# Crystals of space group P312 that contain aluminium compared by elastic constant C44, elastic constant C13, Young's modulus and lattice parameter a

The table lists elastic constant C44, elastic constant C13, Young's modulus and lattice parameter a for 13 crystals of space group P312 that contain aluminium, all computed with PET-OMat-S in UPET.

| crystal | C44 (GPa) | C13 (GPa) | Young's modulus (GPa) | a (Å) |
|---|---|---|---|---|
| Al10NiW | 41.5 | 71.09 | 128 | 4.88 |
| TaAl10Fe | 75.0 | 73.42 | 169 | 4.89 |
| TiTaAl10 | 78.9 | 61.66 | 153 | 4.98 |
| TiNbAl10 | 79.2 | 61.61 | 153 | 4.98 |
| TaMnAl10 | 82.5 | 68.96 | 175 | 4.90 |
| TaCrAl10 | 85.9 | 60.58 | 177 | 4.92 |
| TiAl10W | 92.4 | 63.30 | 185 | 4.93 |
| TaNbAl10 | 92.4 | 64.85 | 186 | 4.98 |
| TaAl10Re | 100.9 | 69.91 | 215 | 4.91 |
| TaAl10W | 104.0 | 64.56 | 212 | 4.94 |
| NbAl10W | 106.2 | 60.76 | 214 | 4.94 |
| NbAl10Mo | 106.9 | 62.42 | 213 | 4.93 |
| Al10WMo | 110.8 | 81.54 | 245 | 4.89 |

Crystals with a higher elastic constant C44 mostly have a higher Young's modulus too. An exception: NbAl10Mo has a higher elastic constant C44 than TaAl10Re (106.9 GPa, 100.9 GPa), and still its Young's modulus is lower (213 GPa, 215 GPa).

The 3 crystals that contain titanium have a mean Young's modulus of 164 GPa, the others 193 GPa. At 245 GPa, the Young's modulus of Al10WMo is the highest here. The Young's modulus of Al10NiW, 128 GPa, is the lowest.